Minimum direct gaps of crystals of space group P3_121 that contain oxygen from calculation

Calculations with PBE0@PBE in GPAW supplied the minimum direct gaps shown here for 10 crystals of space group P3_121 that contain oxygen. Structures used here were relaxed beforehand with PBEsol. Only the formula is needed for the mean atomic mass, so it is not a result of the calculations.

\begin{tabular}{lrr}
\hline
crystal & minimum direct gap (eV) & mean atomic mass (u) \\
\hline
BPO4 & 10.190 & 18 \\
AlPO4 & 8.475 & 20 \\
AlAsO4 & 6.846 & 28 \\
SrLi2SiO4 & 7.513 & 24 \\
SiO2 & 8.745 & 20 \\
CaLi2SiO4 & 7.685 & 18 \\
Li2SiPbO4 & 5.075 & 39 \\
GeO2 & 6.128 & 35 \\
CO2 & 9.572 & 15 \\
SnO2 & 4.019 & 50 \\
\hline
\end{tabular}

BPO4 has the largest minimum direct gap in the table, at 10.190 eV, and SnO2 the smallest, at 4.019 eV. Across the table, mean atomic mass mostly falls as minimum direct gap increases, so a larger minimum direct gap tends to mean a lower mean atomic mass.

SiO2 and CaLi2SiO4 run against this tendency: SiO2 has the larger minimum direct gap of the two (8.745 eV against 7.685 eV), yet its mean atomic mass is higher (20 u against 18 u). Along the series CO2 9.572 eV, SiO2 8.745 eV, GeO2 6.128 eV, SnO2 4.019 eV, only one element changes, moving down its group, and the minimum direct gap falls at each step.

Not all of these crystals need be makeable, and calculations of this kind do not decide that. Some exist only on paper.